Calculated values of density, electron mean free path at 300 K, mean nearest-neighbour distance and Fermi velocity for crystals that contain iridium

Calculations with r2SCAN in the unnamed plane-wave code were carried out for 20 crystals that contain iridium. The resulting density, electron mean free path at 300 K, mean nearest-neighbour distance and Fermi velocity are summarized in the table.

| crystal | structure | density (g/cm³) | electron mean free path at 300 K (nm) | mean nearest-neighbour distance (Å) | mean Fermi velocity (×10⁵ m/s) |
|---|---|---|---|---|---|
| PtIr3 | P-6m2 | 22.0 | 2.86 | 2.704 | 4.31 |
| TaIr3 | Cu3Au type | 21.2 | 21.42 | 2.756 | 6.59 |
| HfIr3 | Cu3Au type | 20.5 | 9.93 | 2.787 | 5.16 |
| Ir3Mo | P-6m2 | 19.3 | 5.14 | 2.703 | 4.90 |
| TaCuIr2 | P4/mmm | 18.2 | 27.53 | 2.687 | 6.01 |
| TiIr3 | Cu3Au type | 18.2 | 7.53 | 2.723 | 4.88 |
| ZrIr3 | Cu3Au type | 17.9 | 11.21 | 2.796 | 5.33 |
| IrRu | WC type | 17.6 | 6.52 | 2.670 | 5.69 |
| IrRu | P4/nmm | 17.6 | 5.95 | 2.683 | 6.67 |
| RhIrWMo | Pmmm | 16.3 | 12.57 | 2.745 | 7.38 |
| Ir2P | antifluorite | 16.2 | 24.35 | 2.402 | 11.20 |
| Rh2Ir | Immm | 15.9 | 7.10 | 2.673 | 5.13 |
| IrRu2 | CdI2 type | 15.9 | 5.62 | 2.654 | 6.20 |
| AlGaIr2 | P4/mmm | 14.7 | 38.13 | 2.602 | 3.61 |
| Cu2Ir | CdI2 type | 14.0 | 9.70 | 2.549 | 4.31 |
| In2Ir | P4/mmm | 11.5 | 17.40 | 2.795 | 8.61 |
| PdIrO2 | R-3m | 10.9 | 12.16 | 2.022 | 4.19 |
| Al2CoIr | Heusler | 10.2 | 74.84 | 2.530 | 3.43 |
| Al2CuIr | Heusler | 9.7 | 9.79 | 2.586 | 8.51 |
| Al2Ir | P4/mmm | 8.1 | 18.14 | 2.548 | 9.72 |

The Fermi velocity is highest for Ir2P (11.20 ×10⁵ m/s) and lowest for Al2CoIr (3.43 ×10⁵ m/s). When the crystals are compared by mean nearest-neighbour distance, no consistent pattern in the Fermi velocity emerges.